PBEsol calculations with VASP were performed for 11 crystals that contain sulfur, and the resulting volume per atom, formation energy and band gap are given in the table. Mean atomic masses were obtained from the formulae rather than from the calculations.

| crystal | structure | mean atomic mass (u) | volume per atom (Å³) | formation energy (eV/atom) | band gap (eV) |
|---|---|---|---|---|---|
| Sr2S3 | I4_1md | 54.28 | 24.1 | -1.66 | 1.202 |
| LiY3TeSeS3 | P-6 | 64.05 | 35.5 | -1.38 | 1.565 |
| BaNiS2 | P4/nmm | 65.04 | 20.6 | -1.30 | 0.000 |
| Mg4Se3S | Cc | 45.77 | 25.2 | -1.27 | 2.629 |
| Hf3Sb2S3 | P-62m | 109.40 | 22.2 | -0.99 | 0.000 |
| CsRbS3 | Cmc2_1 | 62.91 | 31.0 | -0.86 | 1.367 |
| Li2FeP2S6 | P312 | 29.46 | 17.9 | -0.61 | 0.000 |
| OsS2 | Pa-3 | 84.78 | 14.7 | -0.51 | 0.000 |
| Cd3HgTeSeS2 | Amm2 | 101.06 | 28.0 | -0.42 | 0.000 |
| MgAu2SnS4 | I-4 | 83.15 | 22.9 | -0.41 | 0.000 |
| Ag2S | P2_12_12_1 | 82.60 | 17.4 | -0.03 | 0.000 |

The largest volume per atom is found for LiY3TeSeS3 (35.5 Å³), the smallest for OsS2 (14.7 Å³). Crystals with a larger volume per atom tend to show a larger band gap as well. One counterexample is found in CsRbS3, whose volume per atom is larger than that of Mg4Se3S (31.0 Å³ against 25.2 Å³) while its band gap is smaller (1.367 eV against 2.629 eV). For the 3 crystals that contain selenium, the volume per atom averages 29.6 Å³, against 21.4 Å³ for all other entries.